Surface energy and mean nearest-neighbour distance for films with (11-20) faces

UPET calculations with PET-OMat-S gave the surface energy and mean nearest-neighbour distance of the 9 films with (11-20) faces tabulated below.

```
crystal           crystal structure    film  surface energy (J/m²)  mean nearest-neighbour distance (Å)
NiPtRu2(11-20)                 P3m1   8.1 Å                  2.584                               2.5322
AlAg(11-20)                 WC type   8.9 Å                  0.839                               2.7148
TaNb2N3(11-20)                P-6m2   5.9 Å                  2.646                               2.1051
GaInBiAs(11-20)                 R3m  11.0 Å                  0.352                               2.6039
GaAlN2(11-20)                  R-3m   7.3 Å                  2.313                               1.9928
GaBP2(11-20)                   P3m1   7.0 Å                  0.490                               2.0472
WMoN2(11-20)               P6_3/mmc   5.6 Å                  1.823                               2.0808
TaC(11-20)                  WC type   9.1 Å                  2.329                               2.1619
Zn3BeSeS3(11-20)               P3m1   7.5 Å                  0.244                               2.2318
```

No clear link between mean nearest-neighbour distance and surface energy appears here. Mean surface energy: 2.261 J/m² for the 3 crystals that contain nitrogen, 1.140 J/m² for the rest. The highest surface energy belongs to TaNb2N3(11-20) (2.646 J/m²), the lowest surface energy to Zn3BeSeS3(11-20) (0.244 J/m²).